### Films that contain sulfur: calculated electron affinity, band gap and ionisation energy

Below are calculated values of the electron affinity, band gap and ionisation energy for 13 films that contain sulfur. The method is PBE, and the program is VASP. The crystal structures had been relaxed with PBEsol before these calculations.

| crystal | crystal structure | film | electron affinity (eV) | band gap (eV) | ionisation energy (eV) |
|---|---|---|---|---|---|
| Zn2SO(110) | P4/mmm | 9.5 Å | 4.77 | 0.6 | 5.387 |
| CdHg2S3(11-20) | P3m1 | 8.3 Å | 4.62 | 1.0 | 5.653 |
| CdHgSeS(11-20) | R3m | 8.5 Å | 4.52 | 1.1 | 5.600 |
| SrSnS3(010) | Pnma | 5.8 Å | 4.49 | 1.6 | 6.131 |
| Pb2TeS(010) | C2/m | 11.0 Å | 4.22 | 0.2 | 4.441 |
| Zn2Cd3Se2S3(11-20) | R3m | 6.1 Å | 3.92 | 1.8 | 5.767 |
| Al2CS(11-20) | P3m1 | 3.4 Å | 3.41 | 1.9 | 5.265 |
| Pb5SeS4(11-20) | R-3m | 8.4 Å | 3.33 | 1.2 | 4.574 |
| Pb5Te2Se2S(010) | R3m | 4.4 Å | 3.33 | 1.4 | 4.729 |
| PbS(001) | rock salt | 11.8 Å | 3.11 | 1.2 | 4.356 |
| Ba3Ca2S5(110) | – | 11 Å, Ca at the surface | 3.07 | 1.4 | 4.491 |
| PbSO3(010) | P2_1/m | 10.6 Å | 3.00 | 3.1 | 6.143 |
| HfSO(001) | P2_13 | 11.3 Å | 2.92 | 2.1 | 5.026 |

In most cases, a larger electron affinity goes with a smaller band gap. Zn2Cd3Se2S3(11-20) does not fit the pattern when set beside PbS(001). Its electron affinity is larger (3.92 eV against 3.11 eV). Its band gap is larger (1.8 eV against 1.2 eV). The band gap of PbSO3(010) is 3.1 eV, the largest in the table. The band gap of Pb2TeS(010) is 0.2 eV, the smallest.